**Computed distance to the site's neighbours and change in volume per atom for point defects in crystals that contain aluminium**

All values below are calculated results, not measurements: distance to the site's neighbours and change in volume per atom of 6 point defects in crystals that contain aluminium, obtained with PBEsol using the unnamed code.

| crystal | crystal structure | defect | mean distance to neighbours (Å) | change in volume (%) |
|---|---|---|---|---|
| NbAl6W | P4/mmm | 4.17% Zn | 2.7832 | -0.36 |
| Al5Mo | R-3c | V-doped, cell of 48 atoms | 2.7541 | -0.18 |
| Al4Ga2Sb3As2P | Pm | Si-doped, cell of 24 atoms | 2.4844 | -0.10 |
| AlGa2InSb4 | Pmm2 | Sn-doped, −1.6% biaxial strain in the (001) plane, cell of 32 atoms | 2.8348 | 1.40 |
| AlCu | C2/m | 6.67% Sn | 2.7718 | 2.14 |
| MnAlGe | P4/nmm | 12.5% Sn | 2.7118 | 2.18 |

Knowing the change in volume per atom of a crystal here tells you little about its distance to the site's neighbours. Of all entries, MnAlGe with 12.5% Sn has the largest change in volume per atom, at 2.18 %. NbAl6W with 4.17% Zn has the smallest, at -0.36 %.